### Crystals of two elements and their minimum direct gaps

So far, 12 crystals of two elements have been calculated with PBE in GPAW, and their minimum direct gaps are listed in the table. These results rest on structures relaxed earlier with LDA. Mean atomic masses were taken from the formulas, not from the calculations.

```
crystal,structure,minimum direct gap (eV),mean atomic mass (u)
GeC,R-3m,1.88,42.3
SnO2,Pbcn,1.59,50.2
CdSe,zinc blende,0.70,95.7
Li2O,Pn-3m,3.42,10.0
FeSe2,Pnnm,0.98,71.3
SiO2,P4_12_12,5.78,20.0
CsCl,CsCl type,5.26,84.2
Ta2O5,Pmmn,2.55,63.1
CO2,P4_12_12,6.94,14.7
CdSe,wurtzite,0.73,95.7
Bi2S3,R-3,0.97,102.8
FeS2,Pnnm,1.36,40.0
```

In general, the minimum direct gap is smaller where the mean atomic mass is higher, with some exceptions. Against this trend, CsCl has a higher mean atomic mass than FeS2 (84.2 u and 40.0 u), but its minimum direct gap of 5.26 eV is larger than the 1.36 eV of FeS2. On average, the minimum direct gap comes to 0.80 eV for the 3 crystals that contain selenium, against 3.31 eV for the rest.